Using r2SCAN as implemented in the unnamed plane-wave code, we computed the distance to the site's neighbours, density of states near the Fermi level and change in volume per atom of 10 point defects in crystals that contain germanium. The table below summarizes these values.

\begin{tabular}{lrrrrr}
\hline
crystal & crystal structure & defect & mean distance to neighbours (Å) & DOS within 0.4 eV of the Fermi level (states/eV per atom) & change in volume (\%) \\
\hline
Si4GeSn2C5 & Cm & B-doped, cell of 36 atoms & 1.752 & 0.0 & -2.3 \\
Si4Ge3SnC2 & Cm & P-doped, cell of 30 atoms & 2.339 & 0.1 & -1.0 \\
MnCo2Ge & Heusler & Al-doped, cell of 32 atoms & 2.473 & 0.4 & -0.2 \\
MoSiGe & Pmn2\_1 & 12.5\% Al & 2.728 & 0.2 & -0.1 \\
SiGeSn2 & P3m1 & Ga-doped, cell of 32 atoms & 2.561 & 0.1 & 0.1 \\
Si3Ge2C & Cm & 12.5\% As & 2.394 & 0.1 & 0.3 \\
Ge3Sn5 & P-43m & P-doped, cell of 32 atoms & 2.659 & 0.1 & 0.3 \\
Hf2Ge & I4/mcm & Zr-doped, cell of 24 atoms & 3.210 & 0.4 & 0.3 \\
TaW3Si7Ge & Cm & 11.1\% Ti & 2.627 & 0.2 & 0.3 \\
Ti2SiGe & C2/m & 25\% In & 2.867 & 0.6 & 3.2 \\
\hline
\end{tabular}

The values of the distance to the site's neighbours span from 1.752 Å, found for B-doped Si4GeSn2C5, to 3.210 Å, found for Zr-doped Hf2Ge. As a rule, though not without exceptions, a higher density of states near the Fermi level goes along with a larger distance to the site's neighbours in this set. The trend does not hold for Al-doped MnCo2Ge and P-doped Ge3Sn5. Although the density of states near the Fermi level of Al-doped MnCo2Ge, 0.4 states/eV per atom, is higher than that of P-doped Ge3Sn5, 0.1 states/eV per atom, its distance to the site's neighbours is smaller, at 2.473 Å against 2.659 Å. For the 3 crystals that contain carbon, the mean distance to the site's neighbours comes to 2.162 Å, against 2.732 Å for all others.